Included here are 13 crystals of four elements, each with its effective electron mass and minimum direct gap. The calculations were carried out in VASP 6.6.1 at the r2SCAN level.

```
crystal,structure,electron mass (mₑ),minimum direct gap (eV)
Rb2KAlF6,Fm-3m,0.501,7.6
La2TaNbO8,C2,2.834,4.5
Sr2ZrHfO6,Pmm2,0.534,4.4
BaSrZr2O6,Pmm2,0.515,4.1
BaHfAl2O6,I-42m,1.606,3.9
YScB4N6,Cm,1.115,2.5
LaYIn2O6,P4/mmm,0.706,2.4
BaCaTi2O6,Fm-3m,0.614,2.3
NaCuH2S2,Pccm,0.421,2.1
Ti2InAgO6,I-42m,0.395,2.0
Mg3Zn2CdSe6,P3m1,0.158,1.8
Mg2ZrHfO6,P4/mmm,0.298,1.8
InB4Sb4P,I-4,0.361,1.4
```

Across the set, minimum direct gap ranges from 1.4 eV for InB4Sb4P to 7.6 eV for Rb2KAlF6. On the whole, minimum direct gap and effective electron mass rise together: where the minimum direct gap is larger, the effective electron mass tends to be larger as well. Rb2KAlF6 and YScB4N6 go against this tendency. The minimum direct gap of Rb2KAlF6 is larger (7.6 eV compared with 2.5 eV), but its effective electron mass, at 0.501 mₑ, is smaller than the 1.115 mₑ of YScB4N6. Splitting the table, the 3 crystals that contain indium average 1.9 eV in minimum direct gap, and the remainder 3.5 eV.